# Results for point defects in crystals that contain magnesium: maximum gap near the Fermi level and change in volume per atom

Below are 15 point defects in crystals that contain magnesium. Their maximum gap near the Fermi level and change in volume per atom come from calculations with r2SCAN+D4, run in the unnamed plane-wave code.

| crystal | crystal structure | defect | max. gap near the Fermi level (eV) | change in volume (%) |
|---|---|---|---|---|
| MgO | rock salt | N-doped, cell of 32 atoms | 4.843 | 1.0 |
| Mg2SiO4 | P-3m1 | N-doped, cell of 42 atoms | 4.641 | 0.7 |
| Mg2ZnO3 | P-3m1 | Li-doped, cell of 54 atoms | 4.212 | -0.6 |
| Mg2BiAsO6 | Cmcm | S-doped, cell of 40 atoms | 3.308 | 3.4 |
| Mg2Zn3S5 | R3m | Li-doped, cell of 40 atoms | 2.998 | -0.8 |
| MgS | rock salt | 3.7% As | 2.591 | 0.8 |
| MgZnCd2S4 | Pm | 6.25% Cl | 2.168 | 1.7 |
| MgZnH4O4 | C2/m | Sb-doped, cell of 40 atoms | 1.948 | 7.5 |
| MgSe | zinc blende | Bi-doped, cell of 54 atoms | 1.882 | 1.4 |
| MgZn4Te2Se3 | Cm | 6.67% As | 1.811 | -0.1 |
| MgZn6Te7 | R3m | Al-doped, cell of 42 atoms | 1.658 | 1.0 |
| MgSiP2 | I-42d | Ga-doped, cell of 64 atoms | 1.536 | 0.4 |
| Mg2Si2AsP3 | C2 | 16.7% S | 1.203 | 1.4 |
| MgZn3O4 | P3m1 | N-doped, cell of 32 atoms | 1.065 | 0.2 |
| Mg2Si | antifluorite | Sb-doped, cell of 48 atoms | 0.284 | 0.7 |

The maximum gap near the Fermi level and the change in volume per atom show no clear relation in this table. The largest change in volume per atom in this set belongs to Sb-doped MgZnH4O4, and the smallest change in volume per atom belongs to Li-doped Mg2Zn3S5. Their values are 7.5 % and -0.8 %.